The longitudinal speed of sound and maximum zone-centre phonon frequency without LO shift of crystals of space group P3m1

Using SevenNet-0 in SevenNet, the longitudinal speed of sound and maximum zone-centre phonon frequency without LO shift were calculated for 13 crystals of space group P3m1, and these values make up the table below.

```json
[
  {"crystal": "Al3P2N", "longitudinal speed of sound (km/s)": 7.8, "max. phonon at Γ, no LO shift (cm⁻¹)": 656.1},
  {"crystal": "AlCoCu", "longitudinal speed of sound (km/s)": 5.7, "max. phonon at Γ, no LO shift (cm⁻¹)": 375.1},
  {"crystal": "TaWMoP3", "longitudinal speed of sound (km/s)": 5.5, "max. phonon at Γ, no LO shift (cm⁻¹)": 383.5},
  {"crystal": "TiNb2Co8W", "longitudinal speed of sound (km/s)": 5.3, "max. phonon at Γ, no LO shift (cm⁻¹)": 341.4},
  {"crystal": "AlWN2", "longitudinal speed of sound (km/s)": 5.3, "max. phonon at Γ, no LO shift (cm⁻¹)": 730.8},
  {"crystal": "MgZnCd2O4", "longitudinal speed of sound (km/s)": 5.0, "max. phonon at Γ, no LO shift (cm⁻¹)": 540.8},
  {"crystal": "MgZn2CdS4", "longitudinal speed of sound (km/s)": 4.9, "max. phonon at Γ, no LO shift (cm⁻¹)": 331.6},
  {"crystal": "EuZn2AsP", "longitudinal speed of sound (km/s)": 3.8, "max. phonon at Γ, no LO shift (cm⁻¹)": 245.1},
  {"crystal": "AlIn2SbAs2", "longitudinal speed of sound (km/s)": 3.7, "max. phonon at Γ, no LO shift (cm⁻¹)": 305.6},
  {"crystal": "AlCuTe2", "longitudinal speed of sound (km/s)": 3.7, "max. phonon at Γ, no LO shift (cm⁻¹)": 345.5},
  {"crystal": "Cd6TeSeS4", "longitudinal speed of sound (km/s)": 3.6, "max. phonon at Γ, no LO shift (cm⁻¹)": 264.6},
  {"crystal": "Cd5HgSe2S4", "longitudinal speed of sound (km/s)": 3.5, "max. phonon at Γ, no LO shift (cm⁻¹)": 268.0},
  {"crystal": "Zn2HgTe2Se", "longitudinal speed of sound (km/s)": 3.1, "max. phonon at Γ, no LO shift (cm⁻¹)": 173.9}
]
```

Crystals with a higher maximum zone-centre phonon frequency without LO shift tend to have a higher longitudinal speed of sound as well, although this is a general tendency and not a strict rule. An example that breaks the trend is AlWN2, whose maximum zone-centre phonon frequency without LO shift of 730.8 cm⁻¹ is higher than the 375.1 cm⁻¹ of AlCoCu, but whose longitudinal speed of sound of 5.3 km/s is lower than the 5.7 km/s of AlCoCu.